This table gives shear modulus, lattice parameter a and Debye temperature for 9 crystals with the half-Heusler structure. They were computed in VASP at the PBEsol level.

```
crystal  shear modulus (GPa)  a (Å)  elastic Debye temperature (K)
TiNiSi                100.33   5.52                         595.58
SnNF                   79.18   5.23                         487.08
TiPtSn                 60.79   6.15                         301.37
LiHgAs                 25.44   6.27                         221.80
KInSn                  14.68   7.30                         184.36
AlCuRu                 14.98   5.61                         199.72
LiAgTe                 15.79   6.50                         193.36
HfAlAu                 63.74   6.21                         292.86
LiHgP                  35.33   6.06                         278.45
```

At 7.30 Å, the lattice parameter a of KInSn is the largest in the table. The smallest is that of SnNF, at 5.23 Å. Across the table, the Debye temperature tends to be lower in crystals whose lattice parameter a is larger. HfAlAu and AlCuRu go against this tendency. The lattice parameter a of HfAlAu is larger (6.21 Å against 5.61 Å), yet its Debye temperature is higher: 292.86 K against 199.72 K.